We calculated the outward shift of the neighbours and maximum gap near the Fermi level of 9 point defects in crystals that contain tungsten. The method was rev-vdW-DF2, and the program was VASP 6.6.1.

| crystal | crystal structure | defect | mean outward shift of neighbours (Å) | max. gap near the Fermi level (eV) |
|---|---|---|---|---|
| WTe2 | P6_3/mmc | Te vacancy, cell of 23 atoms | -0.194 | 0.245 |
| WSe2 | P6_3/mmc | Se vacancy, cell of 23 atoms | -0.081 | 0.555 |
| W2Te2SeS | P3m1 | S-on-Te antisite (site 1 of 2), cell of 24 atoms | -0.057 | 0.414 |
| WMo3Se8 | P-6m2 | Se vacancy (site 3 of 4), cell of 35 atoms | -0.012 | 0.288 |
| WMoTe4 | Pmma | Mo-on-W antisite, cell of 24 atoms | -0.003 | 0.747 |
| WMoSe4 | Pmmn | Mo-on-W antisite, cell of 24 atoms | -0.002 | 0.849 |
| WMoTe3Se | P3m1 | Mo-on-W antisite, cell of 24 atoms | -0.001 | 0.639 |
| WMoTe2Se2 | P3m1 | W-on-Mo antisite, cell of 24 atoms | 0.002 | 0.537 |
| W3MoSe6S2 | Cm | Se-on-S antisite (site 2 of 2), cell of 24 atoms | 0.028 | 0.849 |

Of all crystals here, the Se-on-S antisite in W3MoSe6S2 has the largest outward shift of the neighbours. Its value is 0.028 Å. The smallest outward shift of the neighbours belongs to the Te vacancy in WTe2, with -0.194 Å. Crystals with a larger maximum gap near the Fermi level mostly have a larger outward shift of the neighbours as well. There are exceptions. The W-on-Mo antisite in WMoTe2Se2 and the Mo-on-W antisite in WMoTe4 are a counterexample. With 0.747 eV against 0.537 eV, the Mo-on-W antisite in WMoTe4 has the larger maximum gap near the Fermi level. But its outward shift of the neighbours is smaller: -0.003 Å, against 0.002 Å for the W-on-Mo antisite in WMoTe2Se2.